### Calculated minimum direct gaps of crystals that contain oxygen

For 9 crystals that contain oxygen, we report the minimum direct gaps as obtained from calculations with LDA, run in GPAW. The crystal structures used here had already been relaxed with PBEsol before these calculations were run. The mean atomic mass listed here follows from the formula and is therefore independent of the calculations.

```
crystal	structure	mean atomic mass (u)	minimum direct gap (eV)
NbBiO4	P-4m2	61	0.8
ZrTi2Pb3O9	P4mm	64	2.0
CeO2	fluorite	57	2.0
HfSnO3	P4mm	69	2.0
NaLaTi2O6	Amm2	35	2.1
NbPO5	Pnma	29	2.3
YNbO4	Cmmm	41	2.4
CaSb2O6	P-31m	42	3.1
ScHO2	Pmn2_1	19	4.3
```

The mean atomic masses and minimum direct gaps in the table broadly move in opposite directions, so that a crystal with a higher mean atomic mass usually has a smaller minimum direct gap. Set against NbBiO4, HfSnO3 breaks the pattern: with 69 u its mean atomic mass is higher than the 61 u of NbBiO4, but with 2.0 eV its minimum direct gap is larger than the 0.8 eV of NbBiO4.